**Volume per atom, band gap, minimum optical phonon frequency and density of crystals of space group P4/mmm that contain oxygen: calculated values**

This table gives calculated values of the volume per atom, band gap, minimum optical phonon frequency and density for 11 crystals of space group P4/mmm that contain oxygen. The calculations used PBEsol and were carried out in the unnamed plane-wave code.

| crystal | volume per atom (Å³) | band gap (eV) | min. optical phonon at Γ (cm⁻¹) | density (g/cm³) |
|---|---|---|---|---|
| ZnFeO2 | 9.748 | 0.000 | 126.0 | 6.526 |
| Ba2RuSnO6 | 13.252 | 0.000 | 92.4 | 7.398 |
| BaZrSeO2 | 19.261 | 1.653 | −123.1 | 5.854 |
| NaTaSO2 | 15.179 | 1.336 | −133.5 | 5.863 |
| NaNbSO2 | 15.225 | 0.873 | −191.7 | 3.925 |
| Ti2GePbO6 | 11.671 | 1.787 | −208.3 | 6.709 |
| BaLa2HfO6 | 16.766 | 0.000 | −298.5 | 6.830 |
| AlIrBi2O6 | 11.537 | 0.000 | −320.2 | 10.552 |
| Cs2TaNbO6 | 13.737 | 1.342 | −339.5 | 7.684 |
| HfSnO4 | 10.854 | 0.760 | −358.4 | 9.210 |
| NaVSO2 | 13.023 | 0.000 | −428.7 | 3.519 |

Within this table, the minimum optical phonon frequency and the density show no clear relation to each other. The series NaVSO2 −428.7 cm⁻¹, NaNbSO2 −191.7 cm⁻¹, NaTaSO2 −133.5 cm⁻¹, in which one element is exchanged for heavier members of its group, shows a minimum optical phonon frequency that increases at each step. The minimum optical phonon frequency ranges from −428.7 cm⁻¹ for NaVSO2 to 126.0 cm⁻¹ for ZnFeO2. Negative entries in the phonon table represent imaginary frequencies. Such frequencies show that the structure, as given, is not stable.